## Results for barium-doped crystals: substitution energy and density of states near the Fermi level

The following table presents the substitution energy and density of states near the Fermi level of 7 barium-doped crystals, as calculated with PBE using CP2K.

```
crystal,crystal structure,defect,substitution energy (eV),DOS within 0.4 eV of the Fermi level (states/eV per atom)
SrGa2H2,P-3m1,"Ba-doped, cell of 40 atoms",-0.2,0.1
Rb4Au7Sn2,R-3m,"Ba-doped, cell of 26 atoms",-0.7,0.3
Sr4Sn2BiSbP4,I4mm,"Ba-doped, cell of 24 atoms",0.0,0.3
Sr2TiRuO6,P4/mmm,"Ba-doped, cell of 40 atoms",0.3,0.4
SrPd2As2,I4/mmm,"Ba-doped, cell of 25 atoms",0.1,0.5
SrPt2,cubic Laves,"Ba-doped, cell of 24 atoms",0.4,0.6
Cs,hcp,"Ba-doped, cell of 36 atoms",0.6,1.2
```

The density of states near the Fermi level ranges from 0.1 states/eV per atom for Ba-doped SrGa2H2 to 1.2 states/eV per atom for Ba-doped Cs. Crystals with a higher density of states near the Fermi level generally have a higher substitution energy as well, although the relation is not strict. A counterexample is provided by Ba-doped Rb4Au7Sn2 and Ba-doped SrGa2H2. With a density of states near the Fermi level of 0.3 states/eV per atom, Ba-doped Rb4Au7Sn2 exceeds the 0.1 states/eV per atom of Ba-doped SrGa2H2 in this respect, yet its substitution energy is lower: -0.7 eV, as opposed to -0.2 eV for Ba-doped SrGa2H2. The defect energies apply to neutral defects and are referenced to atoms exchanged with the pure elements.